**Calculated density of states near the Fermi level and change in volume per atom for point defects in crystals that contain niobium**

This data set contains 7 point defects in crystals that contain niobium. For each, the unnamed code with PBEsol provides the calculated density of states near the Fermi level and change in volume per atom.

\begin{tabular}{lrrrr}
\hline
crystal & crystal structure & defect & DOS within 0.4 eV of the Fermi level (states/eV per atom) & change in volume (\%) \\
\hline
Nb4O5 & P4\_2/nmc & 5\% N & 0.3 & -0.2 \\
NbIr & P4/mmm & Ta-doped, cell of 32 atoms & 0.8 & 0.0 \\
NbRu3 & Cu3Au type & 25\% Zr & 1.1 & 1.4 \\
Ta2NbN3 & P3 & Pb-doped, cell of 36 atoms & 0.2 & 1.7 \\
Ta3Nb3C2N4 & Cm & 16.7\% Si & 0.4 & 3.0 \\
NbCrWN3 & P3m1 & 25\% Sb & 0.5 & 10.7 \\
TaNbN2 & P-6m2 & 25\% F & 0.4 & 18.4 \\
\hline
\end{tabular}

NbRu3 with 25% Zr has the highest density of states near the Fermi level in the table, at 1.1 states/eV per atom, and Pb-doped Ta2NbN3 has the lowest, at 0.2 states/eV per atom. Across these crystals, the change in volume per atom and the density of states near the Fermi level do not relate in any obvious pattern. The 4 crystals that contain nitrogen have a mean density of states near the Fermi level of 0.4 states/eV per atom. The others average 0.7 states/eV per atom.